## Calculated change in volume per atom and distance to the site's neighbours of point defects in crystals that contain aluminium

This table brings together 11 point defects in crystals that contain aluminium and reports their change in volume per atom and distance to the site's neighbours, which we compute with PBEsol in VASP.

```
crystal,crystal structure,defect,change in volume (%),mean distance to neighbours (Å)
Ti4AlN3,P6_3/mmc,16.7% Ge,-0.4,2.8659
AlIn6As5P2,Cm,8.33% Pb,1.7,2.7461
AlAs,rock salt,12.5% Zn,-0.1,2.6321
Al2PtRu,Heusler,6.25% Ga,0.2,2.6035
AlInAs2,P-4m2,"Cd-doped, cell of 32 atoms",-0.2,2.6017
AlGaSbP,R3m,"S-doped, cell of 28 atoms",0.4,2.5105
AlGa4Sb5,R3m,"Ge-doped, cell of 30 atoms",-1.6,2.4572
Al4BSbAs4,Cm,12.5% Zn,-1.0,2.4239
Sc3AlN4,Cmmm,12.5% C,1.5,2.2101
AlGa2As2N,I-4m2,"Ge-doped, cell of 30 atoms",0.6,2.0730
Al2O3,C2/m,8.33% Si,1.0,1.7132
```

The change in volume per atom varies from crystal to crystal without any evident link to the distance to the site's neighbours.